Calculations with r2SCAN in the unnamed plane-wave code gave volume per atom and formation energy for 13 crystals that contain nickel, as tabulated below. Mean atomic mass is taken from the formula and is not an output of the calculations.

```
crystal              volume per atom (Å³)  formation energy (eV/atom)  mean atomic mass (u)
NiAuSn (I4/mmm)                    17.263                       -0.07                124.79
NiPd2IrGe2 (P2_1/m)                14.567                       -0.37                101.50
In3Ni (P6_3/mmc)                   23.530                        0.07                100.79
NiSb2 (Pnnm)                       21.132                       -0.19                100.74
NiPtSiGe (Pmc2_1)                  14.117                       -0.47                 88.62
LaNi2Ge2 (I4/mmm)                  17.328                       -0.70                 80.31
NiCu2Ag (I4/mmm)                   12.587                        0.16                 73.41
Lu2NiO4 (I4/mmm)                   11.448                       -2.80                 67.52
Al3NiPt (P3m1)                     14.788                       -0.85                 66.94
Ni3RuSiGe (Pmn2_1)                 11.799                       -0.37                 62.98
Co2Ni2SiGe3 (P1)                   12.708                       -0.25                 60.15
ZrAlNi2 (P6_3/mmc)                 14.470                       -0.64                 58.90
Fe3Co2Ni7 (P2/m)                   10.872                       -0.12                 58.02
```

At the top of the volume per atom range is In3Ni with 23.530 Å³. At the bottom is Fe3Co2Ni7 with 10.872 Å³. In most pairs of crystals, the one with the larger volume per atom also has the higher mean atomic mass.

Compare ZrAlNi2 and Lu2NiO4: ZrAlNi2 has the larger volume per atom (14.470 Å³, 11.448 Å³), yet its mean atomic mass of 58.90 u is lower than that of Lu2NiO4, 67.52 u. Another exception: LaNi2Ge2 has a larger volume per atom than NiPd2IrGe2 (17.328 Å³ versus 14.567 Å³), while its mean atomic mass is lower (80.31 u versus 101.50 u). The volume per atom of NiPd2IrGe2 is 14.567 Å³, close to 14.470 Å³ for ZrAlNi2. Their mean atomic mass values, 101.50 u and 58.90 u, are clearly apart.